**Mean nearest-neighbour distances computed for crystals that contain titanium**

The mean nearest-neighbour distances given here for 10 crystals that contain titanium are results of PET-OMAD-S calculations carried out with UPET. Values of the mean atomic mass derive from the formula rather than from the calculations.

```
crystal            mean atomic mass (u)  mean nearest-neighbour distance (Å)
ZrTiH4 (P4/mmm)                      24                                 1.95
TiAl2N3 (Pmmn)                       24                                 2.02
ZrTiO4 (Pmma)                        34                                 1.98
TiMoSi2 (P-6m2)                      50                                 2.56
TiTaN2 (P4/mmm)                      64                                 2.14
Ti2Zn5Rh (I4/mmm)                    66                                 2.66
LiTiPd2 (Heusler)                    67                                 2.63
TiTa2NbN4 (P2/m)                     70                                 2.16
HfTi2W3N6 (P3m1)                     76                                 2.16
TiSn (NiAs type)                     83                                 2.78
```

Where the mean nearest-neighbour distance is larger, the mean atomic mass is usually higher too. Ti2Zn5Rh does not follow this tendency. Compared with HfTi2W3N6, it has the larger mean nearest-neighbour distance (2.66 Å against 2.16 Å), but the lower mean atomic mass (66 u against 76 u). The largest mean nearest-neighbour distance in the table is found for TiSn (2.78 Å), the smallest for ZrTiH4 (1.95 Å).